### Crystals that contain tin: Debye temperature, mean nearest-neighbour distance and bulk modulus

Listed here are 7 crystals that contain tin together with their Debye temperature, mean nearest-neighbour distance and bulk modulus, each obtained from a rigid-ion Morse calculation in LAMMPS 22 Jul 2025. Whether every one of these crystals can be synthesised is not something these calculations reveal, and some are known only as hypothetical structures.

| crystal | elastic Debye temperature (K) | mean nearest-neighbour distance (Å) | bulk modulus (GPa) |
|---|---|---|---|
| TiSnO4 (P-42_1m) | 694.28 | 1.981 | 219.60 |
| GeSnO4 (Cmmm) | 682.99 | 1.914 | 247.31 |
| Mg2SiSnO6 (Cc) | 556.57 | 1.832 | 126.36 |
| Ba2ZrSnO6 (Fm-3m) | 515.64 | 2.240 | 165.53 |
| Ba3SrSn4O12 (Im-3m) | 498.21 | 2.225 | 154.16 |
| MgZnSn2O6 (Cm) | 364.08 | 1.994 | 91.11 |
| SnSiO4 (Fmmm) | 298.32 | 1.709 | 88.69 |

Sorting the table by bulk modulus shows the Debye temperature changing in the same direction in most cases, if not in all. Among the crystals that break the pattern are GeSnO4 and TiSnO4, where a higher bulk modulus for GeSnO4 (247.31 GPa against 219.60 GPa) goes with a lower Debye temperature (682.99 K against 694.28 K).